### Band gap, volume per atom and density across a set of crystals that contain cadmium

The table lists band gap, volume per atom and density for 8 crystals that contain cadmium. All values were calculated with vdW-DF-cx in VASP 6.6.1.

| crystal | band gap (eV) | volume per atom (Å³) | density (g/cm³) |
|---|---|---|---|
| CdCl2 (R-3m) | 3.49 | 25.079 | 4.05 |
| CdSe (zinc blende) | 0.47 | 28.577 | 5.56 |
| CdSnS2 (P4/mmm) | 0.00 | 21.837 | 5.61 |
| CdI2 (R-3m) | 1.96 | 35.547 | 5.70 |
| CdTe (R3m) | 0.64 | 34.611 | 5.76 |
| HgCdSe2 (P-4m2) | 0.00 | 29.006 | 6.74 |
| CdPbS2 (P4/mmm) | 0.00 | 23.035 | 6.92 |
| Cd2PbP2 (P-4m2) | 0.00 | 22.859 | 7.18 |

The data show an inverse tendency. A larger band gap generally comes with a lower density. CdI2 and CdSe are an example of an exception. Although the band gap of CdI2 is larger, at 1.96 eV against 0.47 eV, its density is higher, at 5.70 g/cm³ against 5.56 g/cm³. Another exception is CdTe compared with CdSnS2. CdTe has the larger band gap, at 0.64 eV against 0.00 eV. Its density is nonetheless higher, at 5.76 g/cm³ against 5.61 g/cm³.